For 13 crystals that contain indium, the table gives the formation energy and band gap as calculated with r2SCAN+D3(BJ) in the unnamed plane-wave code.

```
crystal             formation energy (eV/atom)  band gap (eV)
ScInN2 (C2/m)                            -1.10            1.9
AlInS2O (C2)                             -1.41            0.8
InAg6Sn (P4/mmm)                          0.00            0.0
YInO3 (R32)                              -2.85            3.3
In2PN (P-6m2)                             0.62            0.0
GaInO3 (R-3)                             -1.97            2.5
AlGa3In2N6 (C2/m)                        -0.28            1.5
Hf2InPt2Sb (I-42d)                       -1.03            1.0
InN (R3m)                                -0.13            0.0
In4CuAg (I422)                           -0.01            0.0
InBiTe3 (R3m)                            -0.32            0.3
AlGaIn4P6 (Cm)                           -0.43            1.5
K3In3Bi2 (P-6m2)                         -0.15            0.0
```

Averaged over the 3 crystals that contain oxygen, the band gap is 2.2 eV. Averaged over the others, it is 0.6 eV. Crystals with a higher formation energy mostly have a smaller band gap. AlGa3In2N6 and AlInS2O run against this tendency. AlGa3In2N6 has the higher formation energy, -0.28 eV/atom against -1.41 eV/atom, but its band gap, 1.5 eV, is larger than the 0.8 eV of AlInS2O.